For this exercise I calculated the density and volume per atom of 13 crystals of space group P-6m2 with AM05, running VASP, and collected the results in the table below. Unlike the other columns, the mean atomic mass needs no calculation beyond the formula.

```
crystal      density (g/cm³)  mean atomic mass (u)  volume per atom (Å³)
Sr2NiCuP2              5.022                 59.90                 19.81
Cd3Pb3B2C2             8.772                100.45                 19.02
Ti2TaSiC2              7.607                 54.80                 11.96
Sr2NiCuAs2             5.758                 74.55                 21.50
Ni3Cu3Sn2              9.635                 75.52                 13.01
Sr2NiCuSb2             5.957                 90.17                 25.14
Na2LiCuTe2             4.239                 61.94                 24.27
Cu3Pd3Sn2             10.448                 93.41                 14.85
Ag3Sb                  9.631                111.34                 19.20
HfCo6Si2Ge4            9.130                 67.60                 12.29
W2MoN3                14.068                 84.28                  9.95
ScAuSi                 8.704                 90.00                 17.17
Zn3Au                 10.926                 98.28                 14.94
```

- A larger volume per atom tends to come with a lower density here, although the pattern is not strict.
- Compare Ag3Sb with Ti2TaSiC2: with volume per atom values of 19.20 Å³ and 11.96 Å³, the volume per atom of Ag3Sb is larger. Its density, however, is higher, at 9.631 g/cm³ against 7.607 g/cm³.
- In Ag3Sb each atom has more room than in Ti2TaSiC2, yet Ag3Sb is denser. The heavier average atom accounts for this: 111.34 u against 54.80 u, and density is simply mean atomic mass over volume per atom.
- I also find an exception in Zn3Au and HfCo6Si2Ge4. With a larger volume per atom than HfCo6Si2Ge4 (14.94 Å³ versus 12.29 Å³), Zn3Au still has a higher density, 10.926 g/cm³ versus 9.130 g/cm³.
- The atoms of Zn3Au have a mean mass of 98.28 u, while those of HfCo6Si2Ge4 have 67.60 u. This is why Zn3Au ends up denser than HfCo6Si2Ge4 despite its larger volume per atom: density is mean atomic mass divided by volume per atom.
- No crystal in the table has a volume per atom above that of Sr2NiCuSb2 (25.14 Å³) or below that of W2MoN3 (9.95 Å³).
- Along Sr2NiCuP2 19.81 Å³, Sr2NiCuAs2 21.50 Å³, Sr2NiCuSb2 25.14 Å³ only one element is replaced, each time by the next one down the same group, and the volume per atom goes up every time.

Whether all of these crystals can be made is not something these calculations show. Some of them exist only on paper.